The following table gives calculated values for 14 crystals of space group P3m1. The density of states near the Fermi level and volume per atom were computed with r2SCAN-L, and all runs were performed with VASP.

```
crystal    DOS within 0.2 eV of the Fermi level (states/eV per atom)  volume per atom (Å³)
InAuPd2Sn                                                      0.430                 19.85
AgAuPd2Sn                                                      0.438                 19.40
In4PN3                                                         0.083                 17.97
Ga2Cu3Ag                                                       0.306                 14.30
Cu3AgPt2                                                       0.373                 14.23
Al2Cu3Ag                                                       0.308                 13.96
ZrTa2SiC4                                                      0.616                 13.73
Al4PN3                                                         0.035                 12.40
HfMoSi2C4                                                      0.300                 12.31
HfV2SiC4                                                       0.647                 12.14
TaWSi2C4                                                       0.301                 11.91
VMoSi2C4                                                       0.452                 11.18
Ta2WMoN4                                                       0.314                 10.55
B4PN3                                                          0.032                  7.26
```

Within this set of crystals, the volume per atom gives no reliable indication of the density of states near the Fermi level. At the upper end of the range, InAuPd2Sn reaches a volume per atom of 19.85 Å³. At the lower end stands B4PN3, with 7.26 Å³. For HfV2SiC4 and TaWSi2C4, the volumes per atom agree closely, at 12.14 Å³ and 11.91 Å³, whereas the densities of states near the Fermi level, 0.647 states/eV per atom and 0.301 states/eV per atom, are clearly distinct.